Using CP2K with PBEsol, the band gap and ionisation energy were calculated for 10 films that contain hafnium. The table shows the results. The crystal structures were relaxed beforehand with PBE, a different method from the one used for these values.

| crystal | crystal structure | film | band gap (eV) | ionisation energy (eV) |
|---|---|---|---|---|
| HfTi2Si3C6(010) | Cm | 14.5 Å | 0.482 | 4.288 |
| HfPbS3(010) | Pnma | 5.7 Å | 1.663 | 5.820 |
| HfSnO4(010) | Cmmm | 13.8 Å | 1.427 | 7.422 |
| Zr3HfO8(010) | Immm | 10.4 Å | 2.582 | 7.070 |
| Ba2HfO4(001) | I4/mmm | 13.5 Å | 2.925 | 3.700 |
| HfTiO4(100) | C2/m | 5.1 Å | 2.783 | 6.175 |
| BaSrZrHfO6(100) | I-4 | 8.8 Å | 3.545 | 5.767 |
| HfO2(001) | Pbca | 5.1 Å | 3.171 | 7.322 |
| ZrHfO4(100) | P2_1 | 5.1 Å | 3.431 | 7.431 |
| HfGeO4(010) | Cmmm | 6.7 Å | 1.855 | 7.582 |

No clear connection between ionisation energy and band gap appears among the crystals listed.